Crystals of space group Cmmm that contain oxygen: band gap, effective electron mass and lattice parameter c

The table below holds 12 crystals of space group Cmmm that contain oxygen. Its columns give the band gap, effective electron mass and lattice parameter c. The values come from calculations with WC in SIESTA 5.4.2. The mean atomic mass follows from the formula, not from the calculations.

```
crystal,band gap (eV),electron mass (mₑ),c (Å),mean atomic mass (u)
TaAlO4,1.77,0.834,2.992,45.3
SrCaZr2O6,3.17,0.517,4.153,40.6
BaSr2Hf3O9,3.58,0.456,4.117,66.1
Sr2Br2O,3.19,0.586,3.516,70.2
Ba3Ti2PbO9,1.10,0.469,4.114,57.3
Ba3ZrTi2O9,2.01,0.584,4.068,49.5
BaSr2Ti3O9,1.77,0.538,3.920,40.0
TiSiO4,1.01,0.801,2.799,23.3
SrZr2PbO6,2.92,0.600,4.190,57.3
LaTaO4,2.23,0.761,3.286,64.0
BaSr2Zr3O9,3.15,0.479,4.149,48.7
Sr2Cl2O,3.28,0.628,3.427,52.4
```

TaAlO4 has the largest effective electron mass here, 0.834 mₑ. BaSr2Hf3O9 has the smallest, 0.456 mₑ. Crystals with a larger effective electron mass mostly have a smaller lattice parameter c. This is a tendency, not a strict rule. One exception is SrZr2PbO6 against Ba3Ti2PbO9. SrZr2PbO6 has the larger effective electron mass (0.600 mₑ against 0.469 mₑ). Yet its lattice parameter c is larger: 4.190 Å against 4.114 Å. In BaSr2Ti3O9 0.538 mₑ, BaSr2Zr3O9 0.479 mₑ, BaSr2Hf3O9 0.456 mₑ, one element moves down its group. At each step the effective electron mass decreases. The 5 crystals that contain barium have a mean effective electron mass of 0.505 mₑ. The others have a mean of 0.675 mₑ. These results do not tell us which crystals can be made. Some of the crystals exist only on paper.